## Effective hole mass, effective electron mass and band gap across crystals with the rock-salt structure

Let's start with the table. It has 10 crystals with the rock-salt structure, and the effective hole mass, effective electron mass and band gap for each come from calculations with GLLB-SC in GPAW 26.7.0. Just so it's clear, the relaxation of the structures was done earlier, with r2SCAN.

```
crystal,hole mass (mₑ),electron mass (mₑ),band gap (eV)
CsF,1.97,0.444,10.5
RbI,1.41,0.381,7.3
LiCl,1.26,0.488,10.5
NaBr,1.21,0.370,7.9
NaI,0.89,0.307,6.7
SrS,0.67,0.456,5.0
CaS,0.62,0.446,4.7
SrSe,0.54,0.421,4.5
CaSe,0.49,0.410,4.1
MgSe,0.43,0.329,3.9
```

Now follow one series down a group of the periodic table: MgSe 3.9 eV, CaSe 4.1 eV, SrSe 4.5 eV. The band gap goes up at each step. There's a tendency here. Where the effective hole mass is larger, the band gap is usually larger as well.

If you compare RbI with LiCl, it goes against the trend. RbI has the larger effective hole mass (1.41 mₑ against 1.26 mₑ), and still its band gap (7.3 eV) is smaller than that of LiCl (10.5 eV). For the band gap, the 3 crystals that contain selenium give a mean of 4.2 eV, and all the others a mean of 7.5 eV.